The following table gives the volume per atom, band gap and density of 13 crystals of space group P6_3/mmc, as calculated in the unnamed plane-wave code with r2SCAN+rVV10. No calculation was needed for the mean atomic mass, since it follows from the formula.

```
crystal  volume per atom (Å³)  band gap (eV)  mean atomic mass (u)  density (g/cm³)
InSe                     29.6           0.85                  96.9              5.4
MoTe2                    25.7           0.87                 117.0              7.6
GaSe                     24.6           1.47                  74.3              5.0
KF                       22.6           5.85                  29.0              2.1
GaS                      21.6           1.86                  50.9              3.9
Hf2S                     19.2           0.00                 129.7             11.2
WS2                      18.1           1.14                  82.7              7.6
MoS2                     18.1           1.02                  53.4              4.9
NaH                      16.2           3.59                  12.0              1.2
NaF                      14.6           6.26                  21.0              2.4
ZnO                      11.2           1.44                  40.7              6.0
AlN                       9.7           4.01                  20.5              3.5
BN                        8.8           4.74                  12.4              2.3
```

In most cases, a higher mean atomic mass goes together with a higher density. Compare GaSe and ZnO: the mean atomic mass is higher for GaSe (74.3 u as opposed to 40.7 u), yet the density of GaSe is lower, at 5.0 g/cm³ against 6.0 g/cm³. Density equals mean atomic mass divided by volume per atom. For GaSe, the mean atomic mass is higher than for ZnO, but the volume per atom is 24.6 Å³ against 11.2 Å³. The larger volume explains why GaSe is still the less dense of the two. Taking the 4 crystals that contain sulfur as one group, their mean density is 6.9 g/cm³. The remaining crystals have a mean of 3.9 g/cm³. Of the crystals in the table, Hf2S has the highest density, at 11.2 g/cm³, and NaH has the lowest, at 1.2 g/cm³.